For 15 crystals of space group P4/nmm that contain silicon I calculated the density of states near the Fermi level and mean nearest-neighbour distance with PBEsol, using the unnamed plane-wave code, and collected the results below.

```
crystal   DOS within 0.2 eV of the Fermi level (states/eV per atom)  mean nearest-neighbour distance (Å)
YFeSi                                                           0.9                                2.486
LaPt2Si2                                                        0.5                                2.605
LaCoSi                                                          0.5                                2.540
VPdSi                                                           1.0                                2.503
ThIr2Si2                                                        0.5                                2.565
YReSi                                                           0.8                                2.653
ThCu2Si2                                                        0.3                                2.523
LaFeSi                                                          0.9                                2.530
NbSiC                                                           0.5                                1.959
YPt2Si2                                                         0.5                                2.552
ZrTaSi                                                          0.4                                2.726
YMnSi                                                           0.8                                2.564
HfTaSi                                                          0.4                                2.701
ScTiSi                                                          0.9                                2.705
LaRuSi                                                          0.7                                2.634
```

Mean nearest-neighbour distance and density of states near the Fermi level show no clear connection in this set of crystals. The largest mean nearest-neighbour distance belongs to ZrTaSi (2.726 Å), the smallest to NbSiC (1.959 Å).